### Computed substitution energy and change in volume per atom of point defects in crystals that contain phosphorus

The table below lists 14 point defects in crystals that contain phosphorus with their substitution energy and change in volume per atom. All of these values come from PBEsol calculations run in VASP.

| crystal | crystal structure | defect | substitution energy (eV) | change in volume (%) |
|---|---|---|---|---|
| Al2Ga4As3P3 | Pm | Se-doped, cell of 24 atoms | 0.5 | 1.843 |
| Ga4In2As5P | Pmm2 | Al-doped, cell of 24 atoms | -0.3 | 0.040 |
| Ga3P2N | P3m1 | O-doped, cell of 24 atoms | -2.2 | 3.191 |
| LaOs4P12 | Im-3 | Te-doped, cell of 34 atoms | 1.1 | 2.201 |
| Al3In2AsP4 | R3m | Sn-doped, cell of 40 atoms | 1.1 | -0.095 |
| Na2Mn2AsP | P4mm | Sb-doped, cell of 24 atoms | 1.3 | 4.609 |
| AlGa3PN3 | P3m1 | C-doped, cell of 32 atoms | 2.0 | 0.044 |
| GaIn3P4 | Amm2 | Pb-doped, −0.75% biaxial strain in the (001) plane, cell of 32 atoms | 1.6 | 1.832 |
| Be2SiGeP4 | I-4 | Sb-doped, cell of 32 atoms | 1.4 | 2.479 |
| Ga2In4As5P | P3m1 | S-doped, cell of 36 atoms | -0.2 | 0.337 |
| TiCrP | P-62m | Mn-doped, cell of 27 atoms | -0.4 | -0.375 |
| NiSi3P4 | I-42m | In-doped, cell of 32 atoms | 0.8 | 2.220 |
| Au2P3 | C2/m | Pd-doped, cell of 30 atoms | -0.3 | -1.864 |
| Nb4As3P | C2 | W-doped, cell of 32 atoms | 1.4 | -0.584 |

The change in volume per atom spans from -1.864 % for Pd-doped Au2P3 up to 4.609 % for Sb-doped Na2Mn2AsP. Knowing the substitution energy of a crystal here doesn't let you guess its change in volume per atom. There is no clear pattern between them. The energies refer to neutral defects, where atoms are exchanged with the pure elements.